The band gaps of crystals that contain oxygen

The values in the table were not taken from experiment but calculated with PBE in Quantum ESPRESSO: they gave the band gaps of 9 crystals that contain oxygen. The structures used here had first been relaxed with a different method, r2SCAN. Only the mean atomic mass was independent of the calculations, being fixed by the formula of each crystal.

| crystal | structure | mean atomic mass (u) | band gap (eV) |
|---|---|---|---|
| ScAlO3 | R3c | 23.99 | 4.74 |
| BaTiFe2O6 | R3 | 39.29 | 0.88 |
| Zr2HfTiO8 | Cmm2 | 44.73 | 2.60 |
| HfTiO4 | P4/nbm | 48.39 | 3.01 |
| TaNbO5 | P2_1/m | 50.55 | 2.25 |
| BaSrNiWO6 | F-43m | 56.35 | 1.01 |
| ZrSeO | P4/nmm | 62.06 | 0.63 |
| TaAgO3 | R-3c | 67.36 | 1.95 |
| WPbO4 | I4_1/a | 75.84 | 3.28 |

The largest band gap in the table belonged to ScAlO3, at 4.74 eV, while ZrSeO had the smallest band gap, at 0.63 eV. Knowing the band gap of a crystal in this set did not tell us much about its mean atomic mass.